We collect here the ionisation energy, electron affinity and minimum direct gap of 20 films with (11-20) faces. PBE calculations in SIESTA 5.4.2 provide every value. A prior relaxation with LDA supplies the crystal structures for these calculations.

| crystal | crystal structure | film | ionisation energy (eV) | electron affinity (eV) | minimum direct gap (eV) |
|---|---|---|---|---|---|
| ScAlO3(11-20) | R3c | 7.5 Å | 6.429 | 2.612 | 3.8 |
| ScZnAlO4(11-20) | R3m | 8.0 Å | 5.665 | 2.303 | 3.5 |
| LaYO3(11-20) | P-3m1 | 7.5 Å | 3.839 | 0.643 | 3.3 |
| ZnHgTeSe(11-20) | R3m | 4.2 Å | 5.303 | 3.024 | 2.3 |
| Ga3As2N(11-20) | P3m1 | 3.7 Å | 5.378 | 3.189 | 2.3 |
| Si3Ge(11-20) | P3m1 | 7.7 Å, H-capped | 4.814 | 3.086 | 2.1 |
| Al3BAs4(11-20) | R3m | 3.8 Å | 5.216 | 3.664 | 1.7 |
| Sc2InN3(11-20) | P3m1 | 6.9 Å | 3.714 | 2.308 | 1.4 |
| InAs(11-20) | wurtzite | 8.5 Å | 5.038 | 3.699 | 1.3 |
| GeSn(11-20) | R-3m | 6.4 Å, H-capped | 4.587 | 3.509 | 1.3 |
| BaCuP(11-20) | P6_3/mmc | 4.1 Å | 2.406 | 1.465 | 1.1 |
| Ga2GeTe(11-20) | R3m | 8.3 Å | 4.559 | 3.922 | 0.9 |
| AlInSbAs(11-20) | P3m1 | 6.4 Å | 4.811 | 4.360 | 0.9 |
| Zr2HfS6(11-20) | P-3m1 | 7.0 Å | 5.289 | 4.559 | 0.9 |
| Li3Sb(11-20) | P6_3/mmc | 6.8 Å | 3.938 | 3.094 | 0.9 |
| Ge3C(11-20) | R3m | 3.6 Å | 4.498 | 4.003 | 0.7 |
| Ga2AsP(11-20) | R3m | 5.8 Å | 5.051 | 4.813 | 0.5 |
| Si2Ge5C(11-20) | P3m1 | 9.4 Å | 4.529 | 4.348 | 0.3 |
| NaNbSeS(11-20) | P-6m2 | 8.5 Å | 3.405 | 3.251 | 0.3 |
| MgSnN2(11-20) | R3m | 8.4 Å | 4.690 | 4.481 | 0.3 |

As a rule, the crystals with the larger electron affinity show the smaller minimum direct gap. Ga3As2N(11-20) and BaCuP(11-20) run against this trend: Ga3As2N(11-20) has the larger electron affinity (3.189 eV against 1.465 eV), yet its minimum direct gap is larger, 2.3 eV against 1.1 eV. The comparison of AlInSbAs(11-20) with NaNbSeS(11-20) gives a further counterexample. Here AlInSbAs(11-20) has the larger electron affinity (4.360 eV against 3.251 eV), and its minimum direct gap nonetheless is larger (0.9 eV against 0.3 eV).